Drude plasma energy, mean nearest-neighbour distance and density of crystals that contain carbon

The calculations used RPBE in VASP 6.6.1 and cover 7 crystals that contain carbon. For each, the table gives the Drude plasma energy, mean nearest-neighbour distance and density. With RPBE, calculated volumes usually exceed measured ones slightly. The densities are correspondingly slightly too low.

| crystal | structure | Drude plasma energy (eV) | mean nearest-neighbour distance (Å) | density (g/cm³) |
|---|---|---|---|---|
| HfC | rock salt | 3.56 | 2.34 | 12.406 |
| HfNbC2 | P4/mmm | 5.95 | 2.28 | 10.199 |
| ZrHfC2 | P4/mmm | 3.14 | 2.35 | 9.377 |
| HfTiC2 | P4/mmm | 3.49 | 2.26 | 8.903 |
| NbC | rock salt | 7.36 | 2.25 | 7.641 |
| ZrC | rock salt | 3.13 | 2.37 | 6.465 |
| TiC | rock salt | 3.58 | 2.18 | 4.797 |

The highest Drude plasma energy in the table belongs to NbC, at 7.36 eV, and the lowest Drude plasma energy to ZrC, at 3.13 eV. The Drude plasma energy mostly decreases as the mean nearest-neighbour distance increases, so a larger mean nearest-neighbour distance usually means a lower Drude plasma energy. HfC and HfTiC2 run against this tendency. HfC has the larger mean nearest-neighbour distance of the two (2.34 Å against 2.26 Å), yet its Drude plasma energy is higher (3.56 eV against 3.49 eV). Moving one element down its group gives the series TiC 3.58 eV, ZrC 3.13 eV, HfC 3.56 eV, and the Drude plasma energy shows no steady trend.